Calculated surface energy and density of states near the Fermi level for films that contain copper

Listed here are the surface energy and density of states near the Fermi level of 15 films that contain copper. All values were obtained from PBEsol calculations run in GPAW.

```
crystal            crystal structure    film  surface energy (J/m²)  DOS within 0.2 eV of the Fermi level (states/eV per atom)
Cu2GeSe3(010)                   Imm2   5.8 Å                    0.4                                                      0.256
CuSe2(100)                      Pnnm  12.5 Å                    0.5                                                      0.464
SrCu2O3(100)                    Cmmm   5.9 Å                    1.0                                                      0.637
InCu2Au2Sn(100)                 I4mm   6.0 Å                    1.0                                                      0.445
ZnCu2Hg(110)                    Pmmm   8.6 Å                    1.0                                                      0.343
Cu2As(100)                    P4/nmm   5.6 Å                    1.0                                                      0.509
MgCu(110)                       P4mm   8.8 Å                    1.1                                                      0.376
AlCuAg(100)                     C2/m  13.1 Å                    1.3                                                      0.317
Al3Cu2(0001)                   P-3m1  10.0 Å                    1.4                                                      0.472
Cu3Au2(001)                     C2/m   5.6 Å                    1.4                                                      0.371
Nb2CoCuSn2(11-20)               P3m1   8.7 Å                    1.7                                                      0.794
CuAgRu(100)                     I4mm   3.9 Å                    1.8                                                      1.347
CuPt(10-10)                     R-3m   4.7 Å                    2.1                                                      0.896
CoCu(100)                     P4/nmm   5.4 Å                    2.3                                                      0.984
Cu5W(10-10)                   P6_322  11.6 Å                    2.4                                                      0.805
```

A higher surface energy mostly goes together with a higher density of states near the Fermi level in this table. A counterexample is given by AlCuAg(100) and CuSe2(100). Although AlCuAg(100) has the higher surface energy (1.3 J/m² against 0.5 J/m²), a lower density of states near the Fermi level is obtained for it (0.317 states/eV per atom against 0.464 states/eV per atom). The highest density of states near the Fermi level in the table is found for CuAgRu(100) (1.347 states/eV per atom), and the lowest density of states near the Fermi level for Cu2GeSe3(010) (0.256 states/eV per atom).